**Reading a table of crystals with the Heusler structure: volume per atom, elastic constant C12 and elastic constant C44**

Here 8 crystals with the Heusler structure are set out with their volume per atom, elastic constant C12 and elastic constant C44. None of these figures is measured: each was computed with PET-OMAD-S in UPET.

| crystal | volume per atom (Å³) | C12 (GPa) | C44 (GPa) |
|---|---|---|---|
| Li2MgIn | 18.294 | 27 | 39.9 |
| ScInSn2 | 24.605 | 81 | 8.7 |
| MgZnAg2 | 16.196 | 82 | 56.3 |
| LiCu2Si | 11.459 | 96 | 95.7 |
| LiAl2Pt | 13.752 | 110 | 99.4 |
| AgPd2Bi | 17.616 | 120 | 50.1 |
| AlGaRu2 | 13.243 | 163 | 117.3 |
| VGaNi2 | 11.715 | 191 | 107.0 |

The volume per atom and the elastic constant C44 broadly move in opposite directions: the crystals with a larger volume per atom are, for the most part, those with a lower elastic constant C44. Compare AlGaRu2 with LiCu2Si: AlGaRu2 has the larger volume per atom, 13.243 Å³ as against 11.459 Å³, and yet its elastic constant C44 (117.3 GPa) is higher than that of LiCu2Si (95.7 GPa). The volume per atom is largest for ScInSn2 (24.605 Å³) and smallest for LiCu2Si (11.459 Å³).